Calculated values of density and lattice parameter c for crystals of the NiAs type that contain antimony

For 7 crystals of the NiAs type that contain antimony, the density and lattice parameter c were calculated with PET-OMat-S, using UPET 0.3.1, and are given in the following table.

| crystal | density (g/cm³) | c (Å) |
|---|---|---|
| TiSb | 6.3 | 6.061 |
| FeSb | 8.4 | 5.002 |
| PdSb | 9.0 | 5.715 |
| CrSb | 7.0 | 5.932 |
| NiSb | 8.6 | 5.157 |
| PtSb | 12.3 | 5.588 |
| YSb | 5.7 | 7.492 |

The lattice parameter c and the density tend to move in opposite directions across the table. The tendency does not hold for PdSb and FeSb. With a lattice parameter c of 5.715 Å, PdSb exceeds FeSb (5.002 Å), but the density of PdSb, 9.0 g/cm³, is higher than that of FeSb, 8.4 g/cm³. With respect to the lattice parameter c, the extremes are YSb at 7.492 Å and FeSb at 5.002 Å. In the series NiSb 5.157 Å, PdSb 5.715 Å, PtSb 5.588 Å, a single element is replaced by the next one down its group, but the lattice parameter c does not change in one direction throughout.